### Results for crystals that contain antimony: volume per atom and density of states near the Fermi level

The table below lists the volume per atom and density of states near the Fermi level of 12 crystals that contain antimony. All values were calculated with PBE in VASP 6.6.1.

| crystal | structure | volume per atom (Å³) | DOS within 0.2 eV of the Fermi level (states/eV per atom) |
|---|---|---|---|
| Ga2InSb2As | P3m1 | 30.038 | 0.080 |
| Ga2InSb2P | P3m1 | 28.934 | 0.102 |
| SrZn2Sb2 | P-3m1 | 27.930 | 0.043 |
| GeSb2P2I2 | R3m | 27.583 | 0.579 |
| La2MoSbS2 | P-4m2 | 24.892 | 0.772 |
| GaIn2Sb2N | Imm2 | 24.789 | 0.415 |
| ZrSb2 | Fddd | 23.513 | 0.670 |
| ZnAu2Sb2 | I4/mmm | 23.468 | 0.511 |
| AlSb | R-3m | 23.145 | 0.548 |
| PbSbO2 | P6_3/mmc | 19.515 | 0.320 |
| Mn2Sb | P4/nmm | 16.552 | 0.958 |
| V6SnSb | Pm-3 | 15.140 | 0.966 |

Of all crystals in the table, Ga2InSb2As has the largest volume per atom, at 30.038 Å³, and V6SnSb the smallest, at 15.140 Å³. Crystals with a higher density of states near the Fermi level tend to have a smaller volume per atom. The tendency does not hold for La2MoSbS2 compared with PbSbO2. With 0.772 states/eV per atom its density of states near the Fermi level is higher than the 0.320 states/eV per atom of PbSbO2, while its volume per atom of 24.892 Å³ is larger than 19.515 Å³. Splitting the table into the 3 crystals that contain indium and the rest gives mean volume per atom values of 27.920 Å³ and 22.415 Å³.